# Computed density and mean nearest-neighbour distance of crystals of space group P2_13

For 9 crystals of space group P2_13 we computed the density and mean nearest-neighbour distance at the PBE level in VASP. The results are given in the following table. The mean atomic mass needs no calculation of this kind, since the formula fixes it.

| crystal | density (g/cm³) | mean nearest-neighbour distance (Å) | mean atomic mass (u) |
|---|---|---|---|
| Na3PSe3 | 3.1 | 2.613 | 48 |
| Na3AsSe3 | 3.5 | 2.691 | 54 |
| Na3SbSe3 | 3.8 | 2.805 | 61 |
| Na3BiSe3 | 4.6 | 2.870 | 74 |
| NiSnSe | 7.5 | 2.500 | 85 |
| RuTeSe | 8.4 | 2.576 | 103 |
| MoGe | 9.0 | 2.507 | 84 |
| PtGe | 13.2 | 2.595 | 134 |
| OsGe | 14.4 | 2.460 | 131 |

There is a tendency for a larger mean nearest-neighbour distance to come with a lower density, with some exceptions. For Na3BiSe3 against Na3PSe3 it works the other way: the larger mean nearest-neighbour distance belongs to Na3BiSe3 (2.870 Å against 2.613 Å), but the density of Na3BiSe3 is higher (4.6 g/cm³ against 3.1 g/cm³). Going down the group in the series Na3PSe3 2.613 Å, Na3AsSe3 2.691 Å, Na3SbSe3 2.805 Å, Na3BiSe3 2.870 Å, the mean nearest-neighbour distance increases at every step.